## Calculated minimum direct gap, ionisation energy and electron affinity of single layers

Below are 6 single layers with their minimum direct gap, ionisation energy and electron affinity, each calculated with PBE using VASP. All calculations start from structures relaxed with LDA.

| crystal | minimum direct gap (eV) | ionisation energy (eV) | electron affinity (eV) |
|---|---|---|---|
| ZrSeS | 0.683 | 5.684 | 5.15 |
| Hf3Se5S | 0.663 | 5.447 | 4.95 |
| FePS4 | 0.590 | 5.262 | 4.91 |
| GeBi2Te2S2 | 0.455 | 5.061 | 4.78 |
| GeS | 0.668 | 4.906 | 4.35 |
| GeSe | 0.824 | 4.751 | 4.19 |

Every crystal has the same rank in ionisation energy as in electron affinity. Taking only the 3 crystals that contain germanium, the mean ionisation energy is 4.906 eV. The remaining crystals average 5.464 eV. The ionisation energy is highest for ZrSeS, with 5.684 eV, and lowest for GeSe, with 4.751 eV.